Calculated values of volume per atom and degree of spin polarisation near the Fermi level for crystals of space group R-3m that contain palladium

Calculations with PBEsol in Quantum ESPRESSO were carried out for 8 crystals of space group R-3m that contain palladium. The resulting volume per atom and degree of spin polarisation near the Fermi level are summarized in the table.

```
crystal     volume per atom (Å³)  degree of spin polarisation (%)
Co2Ni2Pd                   11.44                             72.9
Ni3Pd                      11.65                             77.3
MnFeCo3Pd3                 12.63                             55.2
CoPd                       12.81                             73.9
FePd                       13.33                             67.7
Li2MgMnPd4                 13.89                              3.4
FePd3                      13.98                             28.2
Zr2FePd3                   16.30                             35.0
```

Across the table, a larger volume per atom mostly coincides with a lower degree of spin polarisation near the Fermi level. The tendency does not hold for Zr2FePd3 and Li2MgMnPd4. With a volume per atom of 16.30 Å³, Zr2FePd3 exceeds Li2MgMnPd4 (13.89 Å³), but its degree of spin polarisation near the Fermi level, 35.0 %, is higher than that of Li2MgMnPd4, 3.4 %.